All ionisation energy and minimum direct gap values in the following table come from PBE0@PBE calculations in GPAW 26.7.0. The table covers 9 films that contain sulfur. The crystal structures come from an earlier relaxation with PBEsol.

```
crystal         crystal structure    film  ionisation energy (eV)  minimum direct gap (eV)
NaS(10-10)                  P-62m  11.0 Å                    4.75                     2.88
ZrS2(010)                  P2_1/c  12.7 Å                    4.95                     2.73
BaAg2S2(11-20)              P-3m1   4.3 Å                    5.00                     3.04
K2S3(100)                  Cmc2_1  10.7 Å                    5.80                     3.25
Na3PS4(001)                 I-43m  17.3 Å                    6.81                     4.24
Li3PS4(100)                 I-42m  11.1 Å                    6.82                     4.24
Ca2ZrSnS6(010)             P2_1/c   7.0 Å                    6.87                     2.95
ZnCd2S3(100)                   C2  18.0 Å                    7.10                     3.32
SiS2(110)                   I-42d  11.4 Å                    7.87                     4.31
```

Of all entries, SiS2(110) has the highest ionisation energy, at 7.87 eV, and NaS(10-10) the lowest, at 4.75 eV. On the whole, minimum direct gap rises with ionisation energy in this table, though not in every case. There are exceptions, such as Ca2ZrSnS6(010) and K2S3(100): Ca2ZrSnS6(010) has the higher ionisation energy (6.87 eV against 5.80 eV), yet its minimum direct gap is smaller (2.95 eV against 3.25 eV). Compare Na3PS4(001) and Ca2ZrSnS6(010): almost equal in ionisation energy, at 6.81 eV and 6.87 eV, yet far apart in minimum direct gap, at 4.24 eV and 2.95 eV.